Maximum shift of a host atom and gap between filled and empty levels of point defects in crystals that contain sulfur

Computed with r2SCAN (unnamed code): maximum shift of a host atom and gap between filled and empty levels for 11 point defects in crystals that contain sulfur.

<table>
<tr><th>crystal</th><th>crystal structure</th><th>defect</th><th>max. shift of a host atom (Å)</th><th>gap between filled and empty levels (eV)</th></tr>
<tr><td>CuIrGeS4</td><td>Imma</td><td>Cu vacancy, cell of 27 atoms</td><td>0.1</td><td>0.000</td></tr>
<tr><td>MgCdSeS</td><td>P3m1</td><td>Se-on-S antisite, cell of 36 atoms</td><td>0.1</td><td>1.988</td></tr>
<tr><td>ZrHf2Te2S4</td><td>–</td><td>Te-on-Hf antisite, sheet, cell of 36 atoms</td><td>0.1</td><td>1.030</td></tr>
<tr><td>MgCd5S6</td><td>P3m1</td><td>Cd vacancy (site 5 of 5), cell of 47 atoms</td><td>0.2</td><td>0.000</td></tr>
<tr><td>Ge4Te3S</td><td>Cm</td><td>Te-on-Ge antisite (site 2 of 3), cell of 32 atoms</td><td>0.3</td><td>0.000</td></tr>
<tr><td>Cd2SnS3</td><td>P-3m1</td><td>S vacancy (next to 3 Cd and 3 Sn), cell of 23 atoms</td><td>0.3</td><td>0.041</td></tr>
<tr><td>MnS</td><td>I-4m2</td><td>S interstitial, cell of 33 atoms</td><td>0.4</td><td>0.000</td></tr>
<tr><td>Sn4Pb2Se3S3</td><td>Pm</td><td>Pb-on-S antisite (site 3 of 3), cell of 24 atoms</td><td>0.6</td><td>0.000</td></tr>
<tr><td>Cd4SeS3</td><td>Pmm2</td><td>Se vacancy, cell of 31 atoms</td><td>0.7</td><td>1.631</td></tr>
<tr><td>ZnGa2S4</td><td>I-4</td><td>S interstitial, cell of 36 atoms</td><td>1.2</td><td>2.315</td></tr>
<tr><td>Y4Te4SeS</td><td>Imm2</td><td>O interstitial, cell of 31 atoms</td><td>2.0</td><td>0.953</td></tr>
</table>

Sorting by the gap between filled and empty levels does not sort the maximum shift of a host atom in any clear way.